This table covers 6 crystals that contain niobium. Its columns show the volume per atom, Fermi velocity and formation energy. Each value is the result of a calculation with PBEsol, done in VASP.

| crystal | structure | volume per atom (Å³) | mean Fermi velocity (×10⁵ m/s) | formation energy (eV/atom) |
|---|---|---|---|---|
| NbAg | R-3m | 17.051 | 5.700 | 0.260 |
| HfNbSi2 | Pmmm | 16.164 | 5.290 | -0.468 |
| NbVN | P3m1 | 11.903 | 4.620 | -0.976 |
| NbRuMo | P3m1 | 15.374 | 3.840 | 0.051 |
| ZrNbSiC | R3m | 14.775 | 3.606 | -0.626 |
| ErNbO2 | R-3m | 11.750 | 1.299 | -2.319 |

Crystals with a higher formation energy mostly have a larger volume per atom as well. The rule is not strict, though. The tendency does not hold for NbRuMo and HfNbSi2. With 0.051 eV/atom against -0.468 eV/atom, NbRuMo has the higher formation energy, but with 15.374 Å³ against 16.164 Å³, its volume per atom is smaller. At the top for volume per atom stands NbAg, with 17.051 Å³. At the bottom stands ErNbO2, with 11.750 Å³.